Calculated effective electron mass, effective hole mass and minimum direct gap for crystals of three elements

This file holds effective electron mass, effective hole mass and minimum direct gap for 10 crystals of three elements. The values come from WC calculations run in GPAW. Before these calculations, all structures had been relaxed with PBE.

```json
[
  {"crystal": "TiSiO4", "structure": "P-42_1m", "electron mass (mₑ)": 2.070, "hole mass (mₑ)": 1.9, "minimum direct gap (eV)": 1.56},
  {"crystal": "VTl3Se4", "structure": "I-43m", "electron mass (mₑ)": 1.466, "hole mass (mₑ)": 1.0, "minimum direct gap (eV)": 1.58},
  {"crystal": "ZrSn3S8", "structure": "R-3m", "electron mass (mₑ)": 0.523, "hole mass (mₑ)": 0.9, "minimum direct gap (eV)": 0.58},
  {"crystal": "CsCu3S2", "structure": "P-3m1", "electron mass (mₑ)": 0.471, "hole mass (mₑ)": 0.7, "minimum direct gap (eV)": 1.83},
  {"crystal": "MgGeO3", "structure": "C2/m", "electron mass (mₑ)": 0.335, "hole mass (mₑ)": 2.9, "minimum direct gap (eV)": 2.64},
  {"crystal": "LuSbO4", "structure": "P2_12_12", "electron mass (mₑ)": 0.330, "hole mass (mₑ)": 1.6, "minimum direct gap (eV)": 1.45},
  {"crystal": "HfSiC2", "structure": "P6_3mc", "electron mass (mₑ)": 0.304, "hole mass (mₑ)": 0.4, "minimum direct gap (eV)": 1.02},
  {"crystal": "AlGa3O6", "structure": "Cm", "electron mass (mₑ)": 0.256, "hole mass (mₑ)": 3.4, "minimum direct gap (eV)": 2.41},
  {"crystal": "Ga4InP5", "structure": "Imm2", "electron mass (mₑ)": 0.083, "hole mass (mₑ)": 0.2, "minimum direct gap (eV)": 1.12},
  {"crystal": "Ga5AsP4", "structure": "Cm", "electron mass (mₑ)": 0.078, "hole mass (mₑ)": 0.2, "minimum direct gap (eV)": 1.18}
]
```

As a rule of thumb, a larger minimum direct gap comes with a larger effective hole mass in this table. Some crystals do not follow it. The trend does not hold for CsCu3S2 and LuSbO4. Minimum direct gap: 1.83 eV for CsCu3S2, 1.45 eV for LuSbO4. Effective hole mass: 0.7 mₑ for CsCu3S2, 1.6 mₑ for LuSbO4. So CsCu3S2 has the larger minimum direct gap, but its effective hole mass is smaller.

Ga5AsP4 and ZrSn3S8 are another exception. Ga5AsP4 has the larger minimum direct gap (1.18 eV against 0.58 eV), but its effective hole mass is smaller: 0.2 mₑ against 0.9 mₑ. MgGeO3 has the largest minimum direct gap in the table, 2.64 eV. ZrSn3S8 has the smallest minimum direct gap, 0.58 eV.